## Calculated effective electron mass and effective hole mass of crystals that contain hafnium

This table covers 9 crystals that contain hafnium. Their effective electron mass and effective hole mass were calculated with PBE+U using VASP. Unlike the other columns, the mean atomic mass requires no calculation beyond the formula.

| crystal | structure | mean atomic mass (u) | electron mass (mₑ) | hole mass (mₑ) |
|---|---|---|---|---|
| CsRbHf2Cu2N4 | I-42m | 75.85 | 0.333 | 1.334 |
| HfTiPb2O6 | P4mm | 73.68 | 0.322 | 0.578 |
| HfSnO3 | cubic perovskite | 69.04 | 0.252 | 0.403 |
| ZrHf3O8 | Pm-3m | 62.89 | 0.893 | 0.719 |
| HfTiPb2O6 | Fm-3m | 73.68 | 0.275 | 0.480 |
| Hf3TiO8 | Pm-3m | 59.28 | 1.745 | 0.732 |
| BaHfAl2O6 | R32 | 46.58 | 0.531 | 1.112 |
| Hf3SnO8 | Pm-3m | 65.18 | 0.277 | 0.936 |
| Hf2TiSiO8 | I-4m2 | 46.74 | 2.101 | 4.870 |

Crystals with a larger effective hole mass tend to have a larger effective electron mass as well. Compared with Hf3TiO8, CsRbHf2Cu2N4 has a larger effective hole mass, 1.334 mₑ against 0.732 mₑ. Even so, its effective electron mass of 0.333 mₑ is smaller than that of Hf3TiO8, 1.745 mₑ.